For 13 crystals of space group Im-3m, unnamed-code calculations at the r2SCAN level give the mean nearest-neighbour distance and density shown below. The mean atomic mass is derived from the formula alone.

```
crystal,mean nearest-neighbour distance (Å),density (g/cm³),mean atomic mass (u)
NbAu7,2.841,17.30,184
W3Mo5,2.734,13.60,129
Ta3Mo5,2.771,12.96,128
Hf4Co7Ge6,2.489,11.02,92
V3Mo5,2.670,8.96,79
Zr4Co7Ge6,2.500,8.41,71
HfV3Co4,2.568,9.03,71
Sc4AlRu3,2.803,6.25,64
Ti4Co7Ge6,2.442,7.90,61
Na3W4O12,2.049,7.22,52
Al4Ni3Ag,2.553,6.35,49
Al3GaCo4,2.449,7.09,48
TiAl3Co4,2.481,6.44,46
```

The largest mean nearest-neighbour distance belongs to NbAu7 (2.841 Å), the smallest to Na3W4O12 (2.049 Å). The mean atomic mass is mostly higher where the mean nearest-neighbour distance is larger. Against this tendency, the mean nearest-neighbour distance of Sc4AlRu3 exceeds that of Hf4Co7Ge6 (2.803 Å against 2.489 Å), while its mean atomic mass is lower: 64 u against 92 u. Replacing one element by its heavier group neighbours gives no steady trend in mean nearest-neighbour distance: Ti4Co7Ge6 2.442 Å, Zr4Co7Ge6 2.500 Å, Hf4Co7Ge6 2.489 Å.